Below are 8 crystals that contain bismuth with their minimum optical phonon frequency and effective hole mass. Each value was computed in GPAW at the PBE+D3(BJ) level.

| crystal | structure | min. optical phonon at Γ (cm⁻¹) | hole mass (mₑ) |
|---|---|---|---|
| BiSbI6 | R3 | 35 | 1.3 |
| BiAsTeSe2 | R3m | 54 | 0.2 |
| Bi2Te2Se | R3m | 43 | 0.1 |
| NbBiBr8 | C2/m | 32 | 0.5 |
| TaBiC2 | R3m | 60 | 0.7 |
| BaLiBi | P-62m | 47 | 0.2 |
| CuBiPCl | P3m1 | 34 | 0.5 |
| NbBiC2 | R3m | 65 | 0.6 |

In this set, the minimum optical phonon frequency does not follow the effective hole mass. Of all entries, BiSbI6 shows the largest effective hole mass, 1.3 mₑ. At the other end is Bi2Te2Se, with 0.1 mₑ.